Using GPAW with HSE06@PBE, the electron affinity, ionisation energy and band gap were calculated for 18 films with (11-20) faces that contain phosphorus. The table shows the results. Structures were not relaxed with the method used here but earlier, with r2SCAN.

| crystal | crystal structure | film | electron affinity (eV) | ionisation energy (eV) | band gap (eV) |
|---|---|---|---|---|---|
| GaAlP2(11-20) | P3m1 | 3.8 Å | 3.5 | 6.357 | 2.890 |
| AlBPN(11-20) | P3m1 | 6.3 Å | 3.0 | 5.751 | 2.772 |
| InP(11-20) | wurtzite | 4.1 Å | 3.3 | 6.017 | 2.702 |
| GaInP2(11-20) | P3m1 | 4.0 Å | 3.5 | 6.101 | 2.600 |
| GaP(11-20) | wurtzite | 7.7 Å | 3.5 | 5.969 | 2.461 |
| Cd2PI(11-20) | P3m1 | 8.7 Å | 3.7 | 5.751 | 2.064 |
| Al2AsP(11-20) | R3m | 7.9 Å | 4.0 | 5.952 | 2.000 |
| Al2GaAsP2(11-20) | P3m1 | 7.8 Å | 3.9 | 5.934 | 1.997 |
| AlGa2AsP2(11-20) | P3m1 | 7.9 Å | 3.9 | 5.783 | 1.905 |
| AlInAsP(11-20) | P3m1 | 6.2 Å | 4.1 | 5.890 | 1.811 |
| AlGaAsP(11-20) | P3m1 | 5.9 Å | 4.2 | 5.915 | 1.709 |
| AlInSbP(11-20) | R3m | 8.5 Å | 3.7 | 5.391 | 1.708 |
| Al2SbP(11-20) | P3m1 | 10.2 Å | 3.7 | 5.249 | 1.560 |
| Ba2PCl(11-20) | R-3m | 6.9 Å | 2.1 | 3.278 | 1.226 |
| In3AsP2(11-20) | P3m1 | 6.3 Å | 4.3 | 5.506 | 1.194 |
| B2PN(11-20) | R3m | 8.6 Å | 4.1 | 5.287 | 1.192 |
| Al2GaAs2P(11-20) | P3m1 | 5.9 Å | 4.7 | 5.804 | 1.094 |
| Cs4CdAsP(11-20) | R3m | 9.3 Å | 1.9 | 2.793 | 0.867 |

A larger band gap mostly goes with a higher ionisation energy in this table. The tendency does not hold for AlBPN(11-20) and Al2GaAsP2(11-20): AlBPN(11-20) has the larger band gap, 2.772 eV against 1.997 eV, but a lower ionisation energy, 5.751 eV against 5.934 eV. At the top of the range of band gap is GaAlP2(11-20) with 2.890 eV. At the bottom is Cs4CdAsP(11-20) with 0.867 eV. For the 8 crystals that contain arsenic, the band gap averages 1.572 eV. The other crystals average 2.118 eV.